Electron affinity and band gap of films with (11-20) faces that contain phosphorus

Calculated values of electron affinity and band gap for 11 films with (11-20) faces that contain phosphorus follow. Method: PBE+D3(BJ). Program: GPAW 26.7.0. Structures had been relaxed with PBE before these calculations.

| crystal | crystal structure | film | electron affinity (eV) | band gap (eV) |
|---|---|---|---|---|
| Ga2PN(11-20) | R3m | 3.6 Å | 3.411 | 2.281 |
| Li4CdP2(11-20) | R-3m | 6.6 Å | 3.274 | 0.921 |
| Al3As2P(11-20) | P3m1 | 10.0 Å | 4.557 | 0.874 |
| Cd2Si2As3P(11-20) | – | 8 Å, P at the surface | 4.585 | 0.404 |
| Al5B5P2N8(11-20) | – | 7 Å, P at the surface | 3.612 | 1.708 |
| GaBP2(11-20) | P3m1 | 8.8 Å | 4.334 | 0.647 |
| Al2PN(11-20) | P3m1 | 7.0 Å | 3.791 | 1.532 |
| GaAlP2(11-20) | P3m1 | 5.8 Å | 4.559 | 1.178 |
| Ga2AsP(11-20) | R3m | 4.0 Å | 3.644 | 1.795 |
| CdSnP2(11-20) | R3m | 8.5 Å | 4.500 | 0.567 |
| Al2Ga2BiSb2P(11-20) | – | 9 Å, P at the surface | 4.155 | 0.615 |

As a rule, the electron affinity is smaller where the band gap is larger. GaAlP2(11-20) and Al2Ga2BiSb2P(11-20) run against the tendency. GaAlP2(11-20) has the larger band gap, 1.178 eV against 0.615 eV, yet the larger electron affinity, 4.559 eV against 4.155 eV.